Transverse speed of sound, maximum zone-centre phonon frequency without LO shift, minimum optical phonon frequency and elastic constant C44 for a set of crystals of four elements

This table gives calculated values of transverse speed of sound, maximum zone-centre phonon frequency without LO shift, minimum optical phonon frequency and elastic constant C44 for 11 crystals of four elements. The calculations were done with GFN1-xTB in tblite.

```json
[
  {"crystal": "In4BiAsP2 (R3m)", "transverse speed of sound (km/s)": 1.70, "max. phonon at Γ, no LO shift (cm⁻¹)": 318.66, "min. optical phonon at Γ (cm⁻¹)": 12, "C44 (GPa)": 14.5},
  {"crystal": "Ga2In3As4P (R3m)", "transverse speed of sound (km/s)": 1.79, "max. phonon at Γ, no LO shift (cm⁻¹)": 361.48, "min. optical phonon at Γ (cm⁻¹)": 11, "C44 (GPa)": 10.2},
  {"crystal": "In4As2PN (I-4)", "transverse speed of sound (km/s)": 1.79, "max. phonon at Γ, no LO shift (cm⁻¹)": 396.06, "min. optical phonon at Γ (cm⁻¹)": 26, "C44 (GPa)": 21.9},
  {"crystal": "Al2Ga5SbAs6 (R3m)", "transverse speed of sound (km/s)": 2.08, "max. phonon at Γ, no LO shift (cm⁻¹)": 380.52, "min. optical phonon at Γ (cm⁻¹)": 17, "C44 (GPa)": 21.9},
  {"crystal": "YAl2Ga5O12 (R3)", "transverse speed of sound (km/s)": 2.24, "max. phonon at Γ, no LO shift (cm⁻¹)": 623.47, "min. optical phonon at Γ (cm⁻¹)": 74, "C44 (GPa)": 16.3},
  {"crystal": "MgGa4CdO8 (F-43m)", "transverse speed of sound (km/s)": 2.36, "max. phonon at Γ, no LO shift (cm⁻¹)": 542.26, "min. optical phonon at Γ (cm⁻¹)": 67, "C44 (GPa)": 46.7},
  {"crystal": "AlGaIn4P6 (P3m1)", "transverse speed of sound (km/s)": 2.62, "max. phonon at Γ, no LO shift (cm⁻¹)": 384.27, "min. optical phonon at Γ (cm⁻¹)": 33, "C44 (GPa)": 22.4},
  {"crystal": "Al6As3P2N (P31m)", "transverse speed of sound (km/s)": 3.10, "max. phonon at Γ, no LO shift (cm⁻¹)": 459.09, "min. optical phonon at Γ (cm⁻¹)": 69, "C44 (GPa)": 25.5},
  {"crystal": "Al2Ga2BP5 (R3m)", "transverse speed of sound (km/s)": 3.60, "max. phonon at Γ, no LO shift (cm⁻¹)": 649.49, "min. optical phonon at Γ (cm⁻¹)": 60, "C44 (GPa)": 37.1},
  {"crystal": "Si7GeSnC7 (P3m1)", "transverse speed of sound (km/s)": 4.90, "max. phonon at Γ, no LO shift (cm⁻¹)": 855.14, "min. optical phonon at Γ (cm⁻¹)": 54, "C44 (GPa)": 66.0},
  {"crystal": "AlB5As2P4 (P3m1)", "transverse speed of sound (km/s)": 4.92, "max. phonon at Γ, no LO shift (cm⁻¹)": 917.86, "min. optical phonon at Γ (cm⁻¹)": 59, "C44 (GPa)": 67.1}
]
```

Of the crystals in the table, AlB5As2P4 has the highest transverse speed of sound, at 4.92 km/s, and In4BiAsP2 has the lowest, at 1.70 km/s. As a rule, crystals with a higher transverse speed of sound also have a higher elastic constant C44, though there are exceptions.

Compare Al6As3P2N with MgGa4CdO8. Although Al6As3P2N has the higher transverse speed of sound of the two (3.10 km/s and 2.36 km/s), its elastic constant C44 of 25.5 GPa is lower than the 46.7 GPa of MgGa4CdO8. If we pick out the 4 crystals that contain indium, their average transverse speed of sound is 1.98 km/s. For the others, it is 3.31 km/s.